The table lists 12 films with (100) faces that contain phosphorus with their band gap, surface energy and ionisation energy. We calculated these values with PBE, using VASP 6.6.1.

| crystal | crystal structure | film | band gap (eV) | surface energy (J/m²) | ionisation energy (eV) |
|---|---|---|---|---|---|
| Al3PN2(100) | Imm2 | 6.7 Å | 2.1 | 1.13 | 5.5 |
| Al3B2P5(100) | Imm2 | 3.6 Å | 1.4 | 0.65 | 5.6 |
| GaAlP2(100) | P-4m2 | 13.6 Å | 1.0 | 0.82 | 5.5 |
| Al3Ga2As2P3(100) | Imm2 | 5.9 Å | 0.5 | 0.80 | 5.4 |
| Ga2In3As2P3(100) | Imm2 | 4.1 Å | 1.2 | 0.43 | 5.1 |
| In5SbAs2P2(100) | Imm2 | 4.4 Å | 1.5 | 0.36 | 5.2 |
| GaIn2AsP2(100) | Imm2 | 8.3 Å | 1.2 | 0.55 | 5.2 |
| ScPO4(100) | I-4 | 14.3 Å | 2.7 | 0.85 | 6.8 |
| AlGa2P3(100) | Imm2 | 11.7 Å | 1.2 | 0.80 | 5.5 |
| Ga2SbP(100) | Pmn2_1 | 4.1 Å | 1.6 | 0.35 | 5.3 |
| Al2Ga3P5(100) | I-4m2 | 3.9 Å | 2.0 | 0.62 | 5.8 |
| BaGaCuP2(100) | I-4m2 | 4.0 Å | 0.4 | 0.57 | 3.8 |

The ionisation energy reaches its maximum of 6.8 eV for ScPO4(100). Its minimum, 3.8 eV, belongs to BaGaCuP2(100). A higher surface energy usually goes with a higher ionisation energy in this set. An exception appears for BaGaCuP2(100) and Ga2SbP(100). Their surface energies are 0.57 J/m² and 0.35 J/m², so the surface energy of BaGaCuP2(100) is higher. Their ionisation energies are 3.8 eV and 5.3 eV, so the ionisation energy of BaGaCuP2(100) is lower.